# Density of states near the Fermi level, maximum atomic spin moment and degree of spin polarisation near the Fermi level for a set of crystals that contain selenium

For 8 crystals that contain selenium, the density of states near the Fermi level, maximum atomic spin moment and degree of spin polarisation near the Fermi level were calculated with PBE+D3(BJ) using VASP 6.6.1. The results are collected in the following table. The mean atomic mass is not a product of the calculations. It is fixed by the chemical formula.

```json
[
  {"crystal": "VSe2 (P6_3/mmc)", "DOS within 0.2 eV of the Fermi level (states/eV per atom)": 0.386, "max. spin moment of an atom (μB)": 0.831, "mean atomic mass (u)": 70, "degree of spin polarisation (%)": 32},
  {"crystal": "VSe2 (R3m)", "DOS within 0.2 eV of the Fermi level (states/eV per atom)": 0.442, "max. spin moment of an atom (μB)": 0.818, "mean atomic mass (u)": 70, "degree of spin polarisation (%)": 40},
  {"crystal": "VFeSe2S2 (P-6m2)", "DOS within 0.2 eV of the Fermi level (states/eV per atom)": 0.511, "max. spin moment of an atom (μB)": 1.386, "mean atomic mass (u)": 55, "degree of spin polarisation (%)": 35},
  {"crystal": "VAlTe2Se2 (Pm)", "DOS within 0.2 eV of the Fermi level (states/eV per atom)": 0.520, "max. spin moment of an atom (μB)": 1.136, "mean atomic mass (u)": 82, "degree of spin polarisation (%)": 34},
  {"crystal": "VInSe4 (P2/m)", "DOS within 0.2 eV of the Fermi level (states/eV per atom)": 0.546, "max. spin moment of an atom (μB)": 0.585, "mean atomic mass (u)": 80, "degree of spin polarisation (%)": 28},
  {"crystal": "VCoSe2S2 (P-6m2)", "DOS within 0.2 eV of the Fermi level (states/eV per atom)": 0.558, "max. spin moment of an atom (μB)": 0.781, "mean atomic mass (u)": 55, "degree of spin polarisation (%)": 26},
  {"crystal": "VGaSe2S2 (P-6m2)", "DOS within 0.2 eV of the Fermi level (states/eV per atom)": 0.676, "max. spin moment of an atom (μB)": 0.939, "mean atomic mass (u)": 57, "degree of spin polarisation (%)": 36},
  {"crystal": "Re2Te3Se (P3m1)", "DOS within 0.2 eV of the Fermi level (states/eV per atom)": 0.880, "max. spin moment of an atom (μB)": 0.553, "mean atomic mass (u)": 139, "degree of spin polarisation (%)": 22}
]
```

VSe2 (R3m) shows the highest degree of spin polarisation near the Fermi level, 40 %, whereas Re2Te3Se shows the lowest, 22 %. There is a general tendency for the degree of spin polarisation near the Fermi level to be higher in crystals whose maximum atomic spin moment is larger.

Comparing VAlTe2Se2 with VSe2 (R3m) gives a counterexample. The maximum atomic spin moment is larger for VAlTe2Se2 (1.136 μB against 0.818 μB), while the degree of spin polarisation near the Fermi level is lower (34 % against 40 %). VSe2 (P6_3/mmc) and VSe2 (R3m) have nearly the same maximum atomic spin moment (0.831 μB and 0.818 μB) but clearly different values of the degree of spin polarisation near the Fermi level (32 % and 40 %).